Crystals of space group Aem2: calculated volume per atom, density and formation energy

For 9 crystals of space group Aem2, the volume per atom, density and formation energy were calculated with PBE, using the unnamed plane-wave code. The results are given in the following table. Values of the mean atomic mass were taken from the chemical formula and did not come from the calculations.

<table>
<tr><th>crystal</th><th>volume per atom (Å³)</th><th>mean atomic mass (u)</th><th>density (g/cm³)</th><th>formation energy (eV/atom)</th></tr>
<tr><td>AlCuSiSe4</td><td>23.59</td><td>62</td><td>4.4</td><td>-0.4338</td></tr>
<tr><td>Al3In3Sb2AsP3</td><td>26.63</td><td>70</td><td>4.3</td><td>-0.2850</td></tr>
<tr><td>AlGaAg2Se4</td><td>25.78</td><td>79</td><td>5.1</td><td>-0.4892</td></tr>
<tr><td>CdGeAs2</td><td>26.47</td><td>84</td><td>5.3</td><td>-0.0668</td></tr>
<tr><td>In4SbAs2P</td><td>30.40</td><td>95</td><td>5.2</td><td>-0.1865</td></tr>
<tr><td>Ta3O2</td><td>14.49</td><td>115</td><td>13.2</td><td>-1.5098</td></tr>
<tr><td>Ta3S2</td><td>18.48</td><td>121</td><td>10.9</td><td>-0.7720</td></tr>
<tr><td>Ta3Se2</td><td>24.24</td><td>140</td><td>9.6</td><td>-0.5409</td></tr>
<tr><td>Ta3Te2</td><td>26.97</td><td>160</td><td>9.8</td><td>-0.1828</td></tr>
</table>

- A tendency was apparent for the volume per atom to be larger in crystals whose formation energy was higher.
- This did not hold for CdGeAs2 and In4SbAs2P. The formation energy of CdGeAs2, -0.0668 eV/atom, exceeded that of In4SbAs2P, -0.1865 eV/atom, but the volume per atom of CdGeAs2 was smaller, at 26.47 Å³ against 30.40 Å³.
- Averaged over the 3 crystals that contain arsenic, the volume per atom was 27.83 Å³, compared with 22.26 Å³ for the remaining crystals.
- For the series Ta3O2 14.49 Å³, Ta3S2 18.48 Å³, Ta3Se2 24.24 Å³, Ta3Te2 26.97 Å³, which differed only in one element taken from successive periods of the same group, the volume per atom increased each time.

Whether all of these crystals could be prepared was not shown by the calculations, and several existed only in theory.